Minimum direct gap and formation energy of crystals that contain tellurium

Below are the minimum direct gap and formation energy for 13 crystals that contain tellurium. I computed every value with PBE in GPAW 26.7.0.

```json
[
  {"crystal": "MgZn2Te3", "structure": "I-4m2", "minimum direct gap (eV)": 1.389, "formation energy (eV/atom)": -0.5904},
  {"crystal": "Ge3SnTe2SeS", "structure": "Pm", "minimum direct gap (eV)": 0.790, "formation energy (eV/atom)": -0.1959},
  {"crystal": "Pb3Te2S", "structure": "P-3m1", "minimum direct gap (eV)": 0.681, "formation energy (eV/atom)": -0.4315},
  {"crystal": "BaPt2Te3", "structure": "P4_12_12", "minimum direct gap (eV)": 0.768, "formation energy (eV/atom)": -0.7817},
  {"crystal": "GaTlTeSe", "structure": "C2", "minimum direct gap (eV)": 0.522, "formation energy (eV/atom)": -0.2814},
  {"crystal": "Pb3TeS2", "structure": "P-3m1", "minimum direct gap (eV)": 0.568, "formation energy (eV/atom)": -0.4812},
  {"crystal": "Mg3Te2Se", "structure": "P-6m2", "minimum direct gap (eV)": 1.030, "formation energy (eV/atom)": -0.8595},
  {"crystal": "SrTe2", "structure": "Pa-3", "minimum direct gap (eV)": 1.713, "formation energy (eV/atom)": -1.0532},
  {"crystal": "Na6TeSCl2", "structure": "C2", "minimum direct gap (eV)": 2.180, "formation energy (eV/atom)": -1.2413},
  {"crystal": "Ga4TeSe2S", "structure": "Cm", "minimum direct gap (eV)": 0.922, "formation energy (eV/atom)": -0.3944},
  {"crystal": "Ge3PbTe2SeS", "structure": "Pm", "minimum direct gap (eV)": 0.462, "formation energy (eV/atom)": -0.2205},
  {"crystal": "AgTe", "structure": "Pnma", "minimum direct gap (eV)": 0.340, "formation energy (eV/atom)": -0.0424},
  {"crystal": "Pb4TeSe2S", "structure": "Pm", "minimum direct gap (eV)": 1.079, "formation energy (eV/atom)": -0.4295}
]
```

I see a tendency for the minimum direct gap to be smaller where the formation energy is higher. Compare Pb4TeSe2S and BaPt2Te3. The formation energy of Pb4TeSe2S is higher (-0.4295 eV/atom against -0.7817 eV/atom), and still its minimum direct gap is larger (1.079 eV against 0.768 eV).